**Films that contain nickel: work function and density of states near the Fermi level**

In this section we turn to 14 films that contain nickel, whose work function and density of states near the Fermi level were calculated with optB88-vdW using SIESTA 5.4.2 and are set out in the table below. The crystal structures used here had been relaxed beforehand with PBE.

| crystal | crystal structure | film | work function (eV) | DOS within 0.2 eV of the Fermi level (states/eV per atom) |
|---|---|---|---|---|
| Ni3Ir(11-20) | R-3m | 7.8 Å | 4.5 | 1.83 |
| Ni3Sn(0001) | P6_3/mmc | 4.3 Å | 4.7 | 1.46 |
| NiRe3(0001) | P6_3/mmc | 4.4 Å | 5.1 | 1.35 |
| FeNi4(100) | C2/m | 10.8 Å | 4.8 | 1.34 |
| Ta2Ni(101) | I4/mcm | 9.6 Å | 4.0 | 1.10 |
| Ni3P2Cl2(010) | C2/m | 4.7 Å | 4.9 | 0.81 |
| MnFeNi2(110) | Pmmm | 8.3 Å | 4.5 | 0.75 |
| Cd2Ni3Sn2(001) | C2/m | 14.7 Å | 4.2 | 0.68 |
| Ni3Sn4(110) | C2/m | 11.6 Å | 4.4 | 0.65 |
| NiPtTe2(10-10) | P-3m1 | 10.8 Å | 4.8 | 0.64 |
| AlNi2As(010) | Pmc2_1 | 5.7 Å | 4.7 | 0.62 |
| Al2Ni(010) | P2_1/m | 5.6 Å | 4.1 | 0.59 |
| AlNiAg(110) | I4mm | 10.6 Å | 4.6 | 0.52 |
| Ni2SiGe(100) | Pmn2_1 | 8.5 Å | 4.6 | 0.48 |

No clear connection between the work function and the density of states near the Fermi level can be made out in this table. Of the crystals listed, Ni3Ir(11-20) has the highest density of states near the Fermi level, 1.83 states/eV per atom, and Ni2SiGe(100) the lowest, at 0.48 states/eV per atom.